The table below gives the outward shift of the neighbours, maximum shift of a host atom, defect formation energy and gap between filled and empty levels of 6 point defects in crystals that contain magnesium, calculated with PW91 in SIESTA.

```
crystal    crystal structure                                      defect  mean outward shift of neighbours (Å)  max. shift of a host atom (Å)  defect formation energy (eV)  gap between filled and empty levels (eV)
CaMgZnO3                P3m1                Zn vacancy, cell of 23 atoms                                  0.28                          0.283                           5.5                                     0.103
Mg2ZnCdO4               P3m1  Mg vacancy (site 2 of 2), cell of 31 atoms                                  0.19                          0.276                           8.6                                     0.000
MgZnO2                  R-3m                Zn vacancy, cell of 27 atoms                                  0.14                          0.146                           5.5                                     0.000
Li6MgCl8               Fm-3m  Cl vacancy (6-fold site), cell of 29 atoms                                 -0.03                          0.047                           5.2                                     0.313
MgCO3                   R-3c                 O vacancy, cell of 39 atoms                                 -0.19                          0.189                           5.0                                     3.318
MgZn5O6                 P3m1   O vacancy (site 2 of 6), cell of 35 atoms                                 -0.21                          0.300                           4.1                                     1.359
```

The defect formation energy and the gap between filled and empty levels broadly move in opposite directions: entries whose defect formation energy is higher mostly have a gap between filled and empty levels that is smaller. One departure from the trend involves the O vacancy in MgCO3 and the O vacancy in MgZn5O6. The defect formation energy is 5.0 eV for the O vacancy in MgCO3 and 4.1 eV for the O vacancy in MgZn5O6, whereas the gap between filled and empty levels is 3.318 eV and 1.359 eV respectively, so the gap between filled and empty levels of the O vacancy in MgCO3 is larger despite its higher defect formation energy. Each defect is neutral, and the energies given correspond to exchange of atoms with the pure elements.